Elemental crystals: calculated effective hole mass, density, band gap and volume per atom

Listed below are 6 elemental crystals together with their effective hole mass, density, band gap and volume per atom. These values were obtained from SCC-DFTB calculations in DFTB+.

| crystal | structure | hole mass (mₑ) | density (g/cm³) | band gap (eV) | volume per atom (Å³) |
|---|---|---|---|---|---|
| C | Ia-3 | 0.6 | 3.56 | 4.2 | 5.601 |
| C | diamond | 0.4 | 3.54 | 6.9 | 5.629 |
| Si | diamond | 0.2 | 2.29 | 1.3 | 20.340 |
| Si | P6_3/mmc | 0.2 | 2.29 | 1.3 | 20.368 |
| Si | Cmcm | 0.4 | 2.12 | 1.5 | 21.989 |
| Si | I-43m | 1.4 | 2.09 | 2.6 | 22.353 |

A tendency is apparent: where the band gap is larger, the effective hole mass is usually larger as well. One exception is C (diamond), compared with Si (I-43m). Although the band gap of C (diamond) is larger (6.9 eV against 2.6 eV), its effective hole mass (0.4 mₑ) is smaller than that of Si (I-43m) (1.4 mₑ).